For 12 crystals of space group R3m that contain tin the calculated formation energy and density of states near the Fermi level are given below. The calculations used PBE and were run in GPAW. The mean atomic mass is not a calculated result. It follows directly from the formula.

<table>
<tr><th>crystal</th><th>formation energy (eV/atom)</th><th>DOS within 0.2 eV of the Fermi level (states/eV per atom)</th><th>mean atomic mass (u)</th></tr>
<tr><td>Si2GeSn</td><td>0.1252</td><td>0.056</td><td>62</td></tr>
<tr><td>Ge2SnPb</td><td>0.1351</td><td>0.124</td><td>118</td></tr>
<tr><td>CdSnP2</td><td>-0.0599</td><td>0.143</td><td>73</td></tr>
<tr><td>ZnSnBi2</td><td>0.0654</td><td>0.176</td><td>151</td></tr>
<tr><td>CdSnSb2</td><td>-0.0077</td><td>0.238</td><td>119</td></tr>
<tr><td>Li4Au2SnPb</td><td>-0.4813</td><td>0.257</td><td>93</td></tr>
<tr><td>Cu3Pd3Sn2</td><td>-0.2549</td><td>0.341</td><td>93</td></tr>
<tr><td>Hg3Pt2Sn</td><td>-0.1223</td><td>0.451</td><td>185</td></tr>
<tr><td>Pd5SiSn</td><td>-0.3596</td><td>0.501</td><td>97</td></tr>
<tr><td>SnPbBiSb</td><td>0.1430</td><td>0.523</td><td>164</td></tr>
<tr><td>Ni3Ag3Sn2</td><td>0.0906</td><td>0.551</td><td>92</td></tr>
<tr><td>Co3Cu3Sn2</td><td>0.1298</td><td>1.046</td><td>76</td></tr>
</table>

Across these crystals, the formation energy does not follow the mean atomic mass in any obvious way. Of all entries, SnPbBiSb shows the highest formation energy (0.1430 eV/atom) and Li4Au2SnPb the lowest (-0.4813 eV/atom).